## Values of density of states near the Fermi level, change in volume per atom and distance to the site's neighbours in point defects in crystals that contain silicon

The table lists the density of states near the Fermi level, change in volume per atom and distance to the site's neighbours of 12 point defects in crystals that contain silicon, calculated with PBE in the unnamed plane-wave code.

| crystal | crystal structure | defect | DOS within 0.4 eV of the Fermi level (states/eV per atom) | change in volume (%) | mean distance to neighbours (Å) |
|---|---|---|---|---|---|
| LiRh2Si2 | P4/mbm | Sb-doped, cell of 30 atoms | 0.31 | 2.93 | 2.728 |
| TiSi | Cmmm | Hf-doped, cell of 32 atoms | 0.63 | 1.49 | 2.831 |
| Si8GeC7 | Pm | Ga-doped, cell of 32 atoms | 0.01 | 0.97 | 2.070 |
| Ni3PtSi2Ge2 | Amm2 | Al-doped, cell of 32 atoms | 0.36 | 2.46 | 2.691 |
| SiGe5Sn2 | R3m | 25% Bi | 0.23 | 2.87 | 2.829 |
| Ni4Si3Ge | R3 | Ag-doped, cell of 32 atoms | 0.44 | 3.07 | 2.747 |
| PdPtSiGe | P2_1/m | Ga-doped, cell of 32 atoms | 0.27 | -0.33 | 2.707 |
| YNbBe2SiGe | P3m1 | 11.1% Sb | 0.26 | 1.25 | 2.328 |
| W3MoSi8 | C2/m | Ga-doped, cell of 36 atoms | 0.16 | 0.49 | 2.659 |
| NiSi | Pnma | Ga-doped, cell of 32 atoms | 0.29 | 0.76 | 2.502 |
| Si2GeSn | P3m1 | 12.5% Ga | 0.14 | 0.41 | 2.508 |
| TaSi5C6 | P3m1 | B-doped, cell of 48 atoms | 0.21 | 0.92 | 1.941 |

On the whole, the density of states near the Fermi level increases with the distance to the site's neighbours, though the trend admits exceptions. SiGe5Sn2 with 25% Bi has a larger distance to the site's neighbours than Al-doped Ni3PtSi2Ge2 (2.829 Å against 2.691 Å), yet its density of states near the Fermi level is lower, at 0.23 states/eV per atom against 0.36 states/eV per atom. A close match in distance to the site's neighbours between Hf-doped TiSi (2.831 Å) and SiGe5Sn2 with 25% Bi (2.829 Å) does not extend to the density of states near the Fermi level, which is 0.63 states/eV per atom and 0.23 states/eV per atom respectively.